Films with (001) faces: surface energy and mean nearest-neighbour distance

The surface energy and mean nearest-neighbour distance of 10 films with (001) faces were calculated with r2SCAN in the unnamed plane-wave code, and the results are collected in the following table.

| crystal | crystal structure | film | surface energy (J/m²) | mean nearest-neighbour distance (Å) |
|---|---|---|---|---|
| YC2(001) | I4/mmm | 12.3 Å | 1.134 | 1.658 |
| RbReO4(001) | I4_1/a | 13.0 Å | 0.181 | 1.926 |
| MgF2(001) | rutile | 13.8 Å | 1.154 | 1.941 |
| SrSnO3(001) | Pnma | 5.7 Å | 1.222 | 2.079 |
| ThN(001) | rock salt | 10.2 Å | 1.213 | 2.401 |
| CrBr2(001) | rutile | 5.6 Å | 0.541 | 2.550 |
| ScAs(001) | rock salt | 8.1 Å | 0.749 | 2.690 |
| YS(001) | rock salt | 16.4 Å | 0.678 | 2.698 |
| Li9BiSb2(001) | Immm | 6.9 Å | 0.600 | 2.729 |
| Hf2Ta3(001) | C2/m | 5.8 Å | 2.360 | 2.733 |

Neither a rising nor a falling trend of the mean nearest-neighbour distance with the surface energy can be identified in these data. Among these crystals, Hf2Ta3(001) has the highest surface energy (2.360 J/m²) and RbReO4(001) the lowest surface energy (0.181 J/m²).